Calculated here with PET-OMat-S in UPET: formation energy and mean nearest-neighbour distance of 12 crystals of space group I-4m2, one row per crystal.

```
crystal,formation energy (eV/atom),mean nearest-neighbour distance (Å)
B8BiSb3As4,0.321,2.1668
Si7Sn3,0.135,2.4825
AlSb,0.090,2.8845
ZrMnCrOs,0.006,2.6805
TiGa2Ag,-0.154,2.7471
AlIn2P3,-0.352,2.4853
Ni3Pt3Si2Ge,-0.474,2.4012
GaIn5Pt3,-0.485,2.7576
SrEuGe4,-0.503,2.7562
VCoB2,-0.591,1.9739
HfPdRuSi2,-0.699,2.4818
Mg4CdSe3S2,-1.183,2.5375
```

No clear relation between mean nearest-neighbour distance and formation energy shows up in this table. The highest formation energy in the table belongs to B8BiSb3As4 (0.321 eV/atom), the lowest formation energy to Mg4CdSe3S2 (−1.183 eV/atom). Similar mean nearest-neighbour distance does not mean similar formation energy here. Si7Sn3 (2.4825 Å) and HfPdRuSi2 (2.4818 Å) reach 0.135 eV/atom and −0.699 eV/atom respectively.